Below, 11 crystals with the rock-salt structure are listed together with their lattice parameter a and band gap. All values were obtained from calculations with LDA in the unnamed code.

```
crystal  a (Å)  band gap (eV)
KI        6.82           3.86
CsCl      6.74           4.73
PbTe      6.38           0.57
ScAs      5.36           0.00
YN        4.82           0.00
CaO       4.71           3.45
ZrC       4.64           0.00
CdO       4.63           0.00
HfC       4.56           0.00
ZrN       4.53           0.00
HfN       4.47           0.00
```

Crystals with a larger lattice parameter a tend to have a larger band gap as well. One departure is seen for ScAs, whose lattice parameter a of 5.36 Å is larger than the 4.71 Å of CaO, while its band gap of 0.00 eV is smaller than the 3.45 eV of CaO.